The data set covers 17 crystals that contain oxygen. Their band gap, minimum optical phonon frequency and volume per atom are computed values, from HSE06 calculations run in the unnamed code. The mean atomic mass is not a calculated result. It follows directly from the chemical formula.

| crystal | structure | band gap (eV) | min. optical phonon at Γ (cm⁻¹) | mean atomic mass (u) | volume per atom (Å³) |
|---|---|---|---|---|---|
| BaPb3O4 | I4mm | 2.84 | 54.9 | 102.9 | 22.68 |
| TaO2 | P4_2/mnm | 0.00 | 86.4 | 71.0 | 11.67 |
| SrPbO3 | cubic perovskite | 0.00 | -92.2 | 68.6 | 14.96 |
| Ba2LaNbO6 | C2/m | 4.62 | 61.5 | 60.2 | 16.04 |
| NbTlO4 | P2/c | 3.62 | 85.0 | 60.2 | 12.70 |
| W2SO5 | P4mm | 1.64 | -50.8 | 60.0 | 19.16 |
| LuScTa2O8 | I-4m2 | 5.75 | -38.2 | 59.2 | 13.61 |
| ZnCdO2 | P4/mmm | 0.91 | -106.9 | 52.4 | 11.58 |
| TiZn2PbO6 | R3 | 3.40 | 101.7 | 48.2 | 11.16 |
| AlIrO4 | I4_1md | 0.00 | 192.8 | 47.2 | 9.63 |
| HfTiZn2O6 | R3 | 4.87 | 100.4 | 45.3 | 10.86 |
| HfSiO4 | I4_1/amd | 7.24 | 151.0 | 45.1 | 10.79 |
| LuScNb2O8 | I-4m2 | 5.30 | -29.9 | 44.5 | 13.51 |
| LuScV2O8 | I-4m2 | 4.40 | 109.0 | 37.5 | 12.24 |
| GeO2 | Pbcn | 4.06 | 200.5 | 34.9 | 9.09 |
| CaMoO4 | I4_1/a | 5.07 | 114.5 | 33.3 | 13.11 |
| BeO | P4_2/mnm | 9.19 | 193.1 | 12.5 | 7.07 |

Of the crystals listed, ZnCdO2 has the lowest minimum optical phonon frequency (-106.9 cm⁻¹) and GeO2 the highest (200.5 cm⁻¹). As a rule, though not without exception, a larger volume per atom is accompanied by a lower minimum optical phonon frequency in this set. One counter-example is Ba2LaNbO6, whose volume per atom of 16.04 Å³ is larger than the 11.58 Å³ of ZnCdO2. Even so, its minimum optical phonon frequency is higher, at 61.5 cm⁻¹ compared with -106.9 cm⁻¹. For TaO2 and ZnCdO2, the volume per atom is much the same, 11.67 Å³ as against 11.58 Å³. The minimum optical phonon frequency is not: 86.4 cm⁻¹ for TaO2 and -106.9 cm⁻¹ for ZnCdO2.

Imaginary phonon frequencies appear in the table with a minus sign. A structure with one or more of these is not stable in this form.